Calculated minimum direct gap, ionisation energy and electron affinity for films that contain aluminium

Each row holds one of 11 films that contain aluminium, with its minimum direct gap, ionisation energy and electron affinity as calculated by PBEsol+D3 in GPAW. The calculations start from structures already relaxed with r2SCAN.

| crystal | crystal structure | film | minimum direct gap (eV) | ionisation energy (eV) | electron affinity (eV) |
|---|---|---|---|---|---|
| AlN(10-10) | wurtzite | 16.2 Å | 2.92 | 5.686 | 2.9 |
| Al2GaAs3(11-20) | P3m1 | 8.0 Å | 1.41 | 5.174 | 4.1 |
| AlGa4Sb5(100) | Imm2 | 8.7 Å | 0.66 | 4.649 | 4.0 |
| Al2GaN3(11-20) | P-3m1 | 7.3 Å | 0.26 | 4.598 | 4.3 |
| AlGa4As4P(100) | Imm2 | 6.0 Å | 0.60 | 5.167 | 4.8 |
| InAlSb2(11-20) | R3m | 6.7 Å | 0.39 | 4.732 | 4.5 |
| Al2InBP4(11-20) | P3m1 | 9.4 Å | 0.94 | 5.026 | 4.1 |
| MgAl2C2(10-11) | P-3m1 | 10.5 Å | 1.83 | 3.636 | 2.0 |
| AlSb(110) | zinc blende | 13.2 Å | 1.22 | 4.879 | 4.2 |
| AlP(10-10) | wurtzite | 10.0 Å | 1.88 | 5.685 | 3.9 |
| GaAlN2(010) | Cm | 7.9 Å | 2.22 | 5.743 | 3.5 |

In most cases, a crystal whose minimum direct gap is larger has a smaller electron affinity. The tendency does not hold for AlGa4As4P(100) and Al2GaN3(11-20). Although AlGa4As4P(100) has a larger minimum direct gap (0.60 eV, against 0.26 eV for Al2GaN3(11-20)), its electron affinity of 4.8 eV is larger than the 4.3 eV of Al2GaN3(11-20). Al2GaN3(11-20) shows the smallest minimum direct gap (0.26 eV), while AlN(10-10) shows the largest (2.92 eV). For the 3 crystals that contain antimony, the minimum direct gap averages 0.76 eV, compared with 1.51 eV for the rest.